Crystals of three elements, minimum direct gaps

Below are minimum direct gaps of 16 crystals of three elements, calculated with PBEsol using GPAW with local orbitals. Geometries come from an earlier relaxation with PBE. Mean atomic mass comes straight from the formula, not from the calculations.

```
crystal,structure,minimum direct gap (eV),mean atomic mass (u)
HfSi2C3,P6_3mc,0.871,45.1
SrBeS4,P2_1/c,1.059,37.5
TiSi2C3,P6_3mc,1.091,23.3
VGaO4,Pmc2_1,1.319,30.8
HfCu4S4,I-42m,1.413,62.3
Ta3SbO10,Pm,1.428,58.9
HfAg4S4,I-42m,1.508,82.0
SnSiO4,I4_1/amd,1.624,35.1
Hf2SnO6,Immm,1.781,63.5
MgBeS4,P2_1/c,2.036,26.9
Rb2TiCl6,Fm-3m,2.109,47.9
TaNbO5,Pm,2.143,50.6
CsInI2,P-3m1,2.515,125.4
NbPO5,P4/nmm,3.227,29.1
HfTiO4,P2_1/m,3.309,48.4
CaWO4,I4_1/a,3.830,48.0
```

- I see no consistent link between the minimum direct gap and the mean atomic mass in these data.
- For the 3 entries that contain silicon, the minimum direct gap averages 1.195 eV. The remaining ones average 2.129 eV.
- The minimum direct gap ranges from 0.871 eV for HfSi2C3 to 3.830 eV for CaWO4.